### Degree of spin polarisation near the Fermi level and net spin moment per atom of crystals that contain cobalt

The table below lists the degree of spin polarisation near the Fermi level and net spin moment per atom of 15 crystals that contain cobalt, calculated with LAK in VASP. All crystal structures had first been relaxed with PBE, and the calculations were then carried out on those structures. We should add that the mean atomic mass does not come from the calculations, since it is fixed by the chemical formula alone.

```
crystal      structure  mean atomic mass (u)  degree of spin polarisation (%)  net moment per atom (μB)
Co2Pt4Ge3         Amm2                124.01                            36.30                      0.31
Co3Rh2Ru          P3m1                 80.61                            15.39                      1.02
CoAgRu2           Pmmm                 92.24                            17.39                      1.39
Co4Si3Ge            Pm                 49.08                             4.39                      0.28
Fe4Co3Pt          Cmmm                 74.41                            60.16                      2.32
Co7Ru             Cmm2                 64.20                            64.20                      1.74
LaMnCo            Imma                 84.26                            15.44                      1.18
Co3Ir             Pmm2                 92.25                            51.36                      1.63
Fe2Co2N         P4/mmm                 48.71                            79.89                      1.82
Hf2CoPt3Si4      P-4m2                111.35                            20.33                      0.06
VCo3N            Pm-3m                 48.35                            41.40                      1.25
Co3NiRu4        P4/mmm                 79.97                            41.66                      1.79
CoCuPt            I4mm                105.85                            34.56                      0.77
Co5Pd            P-6m2                 66.85                            67.95                      1.58
Al4Co             R-3m                 33.37                            19.97                      0.24
```

We can see a general tendency here: where the degree of spin polarisation near the Fermi level is higher, the net spin moment per atom is mostly larger as well. Co2Pt4Ge3 is one case that doesn't fit. Its degree of spin polarisation near the Fermi level of 36.30 % is higher than the 17.39 % of CoAgRu2. Its net spin moment per atom of 0.31 μB is smaller than the 1.39 μB of CoAgRu2. Of the crystals in the table, Fe2Co2N has the highest degree of spin polarisation near the Fermi level, 79.89 %, and Co4Si3Ge the lowest, 4.39 %.